# Elastic constant C11, elastic constant C44 and bulk modulus of crystals of space group P6_3/mmc

We calculated elastic constant C11, elastic constant C44 and bulk modulus for 12 crystals of space group P6_3/mmc. The method was SevenNet-0, and the program was SevenNet. The mean atomic mass comes directly from the formula, not from the calculations.

<table>
<tr><th>crystal</th><th>mean atomic mass (u)</th><th>C11 (GPa)</th><th>C44 (GPa)</th><th>bulk modulus (GPa)</th></tr>
<tr><td>Zr2TaC</td><td>94</td><td>231</td><td>8.81</td><td>152.19</td></tr>
<tr><td>NaAgSn</td><td>83</td><td>88</td><td>9.45</td><td>50.98</td></tr>
<tr><td>LaCuO2</td><td>59</td><td>139</td><td>10.92</td><td>96.97</td></tr>
<tr><td>NaFeSn</td><td>66</td><td>89</td><td>11.79</td><td>43.48</td></tr>
<tr><td>LaNbGe3</td><td>90</td><td>169</td><td>15.73</td><td>95.24</td></tr>
<tr><td>Zr2TiC</td><td>61</td><td>180</td><td>15.93</td><td>105.04</td></tr>
<tr><td>CaAgAs</td><td>74</td><td>106</td><td>19.92</td><td>55.46</td></tr>
<tr><td>GaInSe3</td><td>84</td><td>70</td><td>20.68</td><td>53.53</td></tr>
<tr><td>TiW3C2</td><td>104</td><td>210</td><td>21.87</td><td>172.84</td></tr>
<tr><td>CeNiAs</td><td>91</td><td>158</td><td>33.97</td><td>103.75</td></tr>
<tr><td>Ni2Mo</td><td>71</td><td>353</td><td>49.41</td><td>240.75</td></tr>
<tr><td>Nb3Al3C5</td><td>38</td><td>366</td><td>101.38</td><td>203.62</td></tr>
</table>

Where the bulk modulus is higher, the elastic constant C11 is usually higher too. The tendency does not hold for GaInSe3 and NaFeSn. GaInSe3 has a higher bulk modulus (53.53 GPa vs. 43.48 GPa). Its elastic constant C11 is nonetheless lower (70 GPa vs. 89 GPa). For the 4 crystals that contain carbon, the mean bulk modulus is 158.42 GPa. For the rest it is 92.52 GPa. The highest bulk modulus belongs to Ni2Mo. The lowest belongs to NaFeSn.